GPAW 26.7.0 was used to compute the electron affinity, band gap and mean nearest-neighbour distance of 16 films that contain indium with PBEsol. The table collects the results.

```
crystal             crystal structure                    film  electron affinity (eV)  band gap (eV)  mean nearest-neighbour distance (Å)
Al2Ga2InAs5(11-20)                R3m                   6.1 Å                    4.91          0.238                                2.471
InCuTe2(110)                    I-42d                   6.6 Å                    4.59          0.253                                2.569
In3Sb2P(010)                     Imm2                   6.7 Å                    4.55          0.261                                2.656
InP(110)                  zinc blende                  16.7 Å                    4.21          0.971                                2.528
In2CS(11-20)                     P3m1                   3.8 Å                    4.08          1.095                                2.194
InTlS2(11-20)                    R-3m                   5.8 Å                    4.01          0.835                                2.608
InSb(110)                 zinc blende                  13.9 Å                    3.99          0.533                                2.805
GaInSb2(11-20)                    R3m                   8.9 Å                    3.97          0.639                                2.686
AgInTe2(11-20)                    R3m                   4.4 Å                    3.96          0.748                                2.829
GaInAs2(11-20)                   P3m1                   8.3 Å                    3.91          1.245                                2.491
InAuSe2(11-20)                    R3m                   4.3 Å                    3.84          1.778                                2.509
AlIn2SbAs2(11-20)                P3m1                   4.3 Å                    3.70          1.482                                2.546
InTlSe2(101)                   I4/mcm                  10.4 Å                    3.63          1.166                                2.692
InAs(110)                 zinc blende                   4.3 Å                    3.61          1.487                                2.583
RbInTe2(101)                        –  8 Å, Rb at the surface                    3.27          1.351                                2.951
Sc2Al3InN6(10-10)                P31m                   9.8 Å                    2.28          2.109                                1.916
```

The electron affinity ranges from 2.28 eV for Sc2Al3InN6(10-10) up to 4.91 eV for Al2Ga2InAs5(11-20). In most cases, the crystal with the larger electron affinity has the smaller band gap.

The tendency does not hold for InP(110) and InSb(110). With 4.21 eV against 3.99 eV, InP(110) has the larger electron affinity, but with 0.971 eV against 0.533 eV, its band gap is larger. The same happens with In2CS(11-20) and GaInSb2(11-20). Of the two, In2CS(11-20) has the larger electron affinity (4.08 eV against 3.97 eV). Its band gap, though, is larger: 1.095 eV against 0.639 eV.